## Calculated band gaps for crystals of space group R3

The table lists the band gaps of 9 crystals of space group R3, calculated with r2SCAN in VASP. We take the crystal structures from an earlier relaxation with PBEsol. Unlike the other columns, the mean atomic mass follows directly from the formula.

| crystal | band gap (eV) | mean atomic mass (u) |
|---|---|---|
| Ta5NbN6 | 0.000 | 90.1 |
| Li2TaVSe6 | 0.406 | 72.0 |
| ScFeBi2O6 | 1.841 | 61.5 |
| Co3IrSi4 | 0.000 | 60.2 |
| AlCo4Ge3 | 0.000 | 60.1 |
| SrCdSn2O6 | 2.289 | 53.3 |
| Li2TaVS6 | 0.496 | 43.8 |
| ZnCdGe2O6 | 2.643 | 41.9 |
| Li2TaVO6 | 2.675 | 34.2 |

The table shows a tendency for the mean atomic mass to decrease as the band gap increases. Li2TaVSe6 and Co3IrSi4 go against this tendency: Li2TaVSe6 has the larger band gap (0.406 eV against 0.000 eV), yet its mean atomic mass is higher (72.0 u against 60.2 u). Of the crystals, 4 contain oxygen. Their mean band gap is 2.362 eV, compared with 0.180 eV for the rest.

Whether every one of these crystals can be made remains open, since calculations of this kind do not show it. Some exist only on paper.